### Table of change in volume per atom and distance to the site's neighbours for point defects in crystals that contain nickel

The values in the following table are the change in volume per atom and distance to the site's neighbours of 13 point defects in crystals that contain nickel. I obtained them from LDA calculations carried out in the unnamed plane-wave code.

| crystal | crystal structure | defect | change in volume (%) | mean distance to neighbours (Å) |
|---|---|---|---|---|
| Co3Ni2Si10 | C2/m | Mn-doped, cell of 30 atoms | 0.42 | 2.290 |
| ZrNi5 | F-43m | Co-doped, cell of 24 atoms | 0.11 | 2.740 |
| NiCu | P4/mmm | 25% Pt | 7.11 | 2.506 |
| Al8Co3Ni4Rh | P4/mmm | 6.25% Cd | 1.57 | 2.704 |
| Ti2TaNi6Pt3 | Pmm2 | 16.7% Cu | 1.13 | 2.630 |
| NiPtSi2 | Pmn2_1 | Fe-doped, cell of 32 atoms | -0.29 | 2.521 |
| NiRuSi2 | P2_1 | 12.5% Ir | 0.19 | 2.627 |
| Ni2Ge | P6_3/mmc | Pd-doped, cell of 36 atoms | 1.45 | 2.566 |
| NiPdSi | P-62m | Ga-doped, cell of 27 atoms | 0.62 | 2.495 |
| Ni4AgAuSn4 | Pm | 25% As | -3.20 | 2.395 |
| AlNi | CsCl type | Cu-doped, cell of 32 atoms | -0.62 | 2.474 |
| Ni | fcc | Ir-doped, cell of 27 atoms | 1.73 | 2.456 |
| CoNiPd2Ge4 | Pm | 12.5% Ga | -0.28 | 2.564 |

The largest distance to the site's neighbours in the table belongs to Co-doped ZrNi5 (2.740 Å), the smallest to Mn-doped Co3Ni2Si10 (2.290 Å). I find no clear connection between distance to the site's neighbours and change in volume per atom among these crystals. With distances to the site's neighbours of 2.506 Å and 2.521 Å, NiCu with 25% Pt and Fe-doped NiPtSi2 are almost alike in this respect. Their changes in volume per atom, 7.11 % and -0.29 %, are not.